The following table holds calculated effective hole masses for 7 crystals of space group R3m. The calculations used PBEsol and were run in FLEUR. Relaxation of the crystal structures had been done with PBE+D3(BJ) before the present calculations. Mean atomic masses are given by the formula of each crystal and are not calculated results.

| crystal | mean atomic mass (u) | hole mass (mₑ) |
|---|---|---|
| MoS2 | 53 | 0.7 |
| GaInSeS | 74 | 0.2 |
| SnPbP2 | 97 | 0.4 |
| GaInTeSe | 98 | 0.1 |
| BiAsTeSe2 | 114 | 0.2 |
| InBiTeSe2 | 122 | 0.4 |
| LuTlPI | 134 | 0.5 |

The effective hole mass ranges from 0.1 mₑ for GaInTeSe to 0.7 mₑ for MoS2. Knowing the effective hole mass of a crystal here says little about its mean atomic mass.